### Calculated mean nearest-neighbour distance, density of states near the Fermi level, formation energy and density of crystals that contain titanium

Here are 8 crystals that contain titanium, each with its mean nearest-neighbour distance, density of states near the Fermi level, formation energy and density as calculated using optB88-vdW in SIESTA 5.4.2.

```
crystal     structure  mean nearest-neighbour distance (Å)  DOS within 0.2 eV of the Fermi level (states/eV per atom)  formation energy (eV/atom)  density (g/cm³)
Ba2TiTaO6      P4/mmm                                 2.18                                                        0.2                       −3.50              7.4
Ti2PTe2          R-3m                                 2.63                                                        0.5                       −0.95              5.6
TiTeSe          P-6m2                                 2.71                                                        0.5                       −0.85              5.6
ZrTi2VSi4        Cmmm                                 2.60                                                        0.6                       −0.41              4.7
TiGe2          I4/mmm                                 2.77                                                        0.9                       −0.18              6.3
TiNiGePb       Pmn2_1                                 2.60                                                        0.4                       −0.18              8.5
Ti2TaAl2W3         C2                                 2.59                                                        1.2                       −0.13             11.3
TiMo             R-3m                                 2.68                                                        1.3                        0.14              7.3
```

On the whole, crystals with a higher formation energy also have a higher density of states near the Fermi level, though the rule is not strict. The trend is not without exceptions. The formation energy of TiNiGePb is higher than that of Ti2PTe2, −0.18 eV/atom compared with −0.95 eV/atom, but the density of states near the Fermi level of TiNiGePb is lower: 0.4 states/eV per atom against 0.5 states/eV per atom.